# Results for crystals of space group I4/mmm: mean nearest-neighbour distance and density

This table gives the mean nearest-neighbour distance and density of 12 crystals of space group I4/mmm as calculated with PET-OMat-S in UPET. The mean atomic mass is given for reference and is obtained from the formula alone.

```json
[
  {"crystal": "Cs2CdCl4", "mean atomic mass (u)": 74, "mean nearest-neighbour distance (Å)": 2.898, "density (g/cm³)": 3.48},
  {"crystal": "ZrMn4Al8", "mean atomic mass (u)": 41, "mean nearest-neighbour distance (Å)": 2.557, "density (g/cm³)": 4.72},
  {"crystal": "Al3Mo", "mean atomic mass (u)": 44, "mean nearest-neighbour distance (Å)": 2.692, "density (g/cm³)": 4.83},
  {"crystal": "KCo2As2", "mean atomic mass (u)": 61, "mean nearest-neighbour distance (Å)": 2.530, "density (g/cm³)": 5.17},
  {"crystal": "FeP", "mean atomic mass (u)": 43, "mean nearest-neighbour distance (Å)": 2.302, "density (g/cm³)": 5.91},
  {"crystal": "Ti2In", "mean atomic mass (u)": 70, "mean nearest-neighbour distance (Å)": 2.881, "density (g/cm³)": 6.16},
  {"crystal": "LaNi2P2", "mean atomic mass (u)": 64, "mean nearest-neighbour distance (Å)": 2.460, "density (g/cm³)": 6.79},
  {"crystal": "GdRu2Si2", "mean atomic mass (u)": 83, "mean nearest-neighbour distance (Å)": 2.545, "density (g/cm³)": 8.13},
  {"crystal": "YRh2Ge2", "mean atomic mass (u)": 88, "mean nearest-neighbour distance (Å)": 2.606, "density (g/cm³)": 8.22},
  {"crystal": "Cu8W", "mean atomic mass (u)": 77, "mean nearest-neighbour distance (Å)": 2.494, "density (g/cm³)": 10.24},
  {"crystal": "HfMo2CN2", "mean atomic mass (u)": 68, "mean nearest-neighbour distance (Å)": 2.139, "density (g/cm³)": 10.45},
  {"crystal": "AgPd3", "mean atomic mass (u)": 107, "mean nearest-neighbour distance (Å)": 2.800, "density (g/cm³)": 11.18}
]
```

As a rule, where the density is higher, the mean atomic mass is higher too. FeP and Cs2CdCl4 go against this tendency: FeP has the higher density (5.91 g/cm³ against 3.48 g/cm³), yet its mean atomic mass is lower, 43 u against 74 u. Although the atoms of Cs2CdCl4 are heavier, it is the less dense of the two because they take up more room: 35.5 Å³ per atom against 12.2 Å³ for FeP. Of all crystals in the table, AgPd3 has the highest density, at 11.18 g/cm³, and Cs2CdCl4 the lowest, at 3.48 g/cm³.